I calculated the entropy at 298 K, Young's modulus and effective electron mass of 14 crystals of two elements with LDA, using Quantum ESPRESSO 7.5, and collected the results in the table below.

| crystal | entropy at 298 K (J/(K·mol of atoms)) | Young's modulus (GPa) | electron mass (mₑ) |
|---|---|---|---|
| RuP2 (Pnnm) | 18.9 | 370.29 | 0.656 |
| OsP2 (Pnnm) | 20.3 | 408.23 | 0.745 |
| Na2O (antifluorite) | 23.6 | 89.74 | 0.326 |
| SrO (rock salt) | 26.6 | 160.12 | 0.492 |
| BaF2 (fluorite) | 30.4 | 72.17 | 0.475 |
| MgSe (rock salt) | 32.5 | 115.72 | 0.280 |
| CaSe (rock salt) | 33.8 | 93.14 | 0.355 |
| BaO (rock salt) | 35.1 | 105.45 | 0.479 |
| SrSe (rock salt) | 39.8 | 78.13 | 0.358 |
| ZnTe (zinc blende) | 39.9 | 67.92 | 0.084 |
| LiI (rock salt) | 40.1 | 42.15 | 0.568 |
| BaSe (rock salt) | 44.8 | 61.61 | 0.379 |
| AgCl (rock salt) | 45.3 | 25.46 | 0.246 |
| BaTe (rock salt) | 49.1 | 48.78 | 0.333 |

The Young's modulus and the entropy at 298 K tend to run against each other: where the Young's modulus is higher, the entropy at 298 K is mostly lower. This does not hold for MgSe and Na2O: MgSe has the higher Young's modulus of the two, 115.72 GPa against 89.74 GPa, and still the higher entropy at 298 K, 32.5 J/(K·mol of atoms) against 23.6 J/(K·mol of atoms). Of all the crystals here, BaTe has the highest entropy at 298 K (49.1 J/(K·mol of atoms)) and RuP2 the lowest entropy at 298 K (18.9 J/(K·mol of atoms)). Along MgSe 32.5 J/(K·mol of atoms), CaSe 33.8 J/(K·mol of atoms), SrSe 39.8 J/(K·mol of atoms), BaSe 44.8 J/(K·mol of atoms), only one element changes, down a group, and each step raises the entropy at 298 K.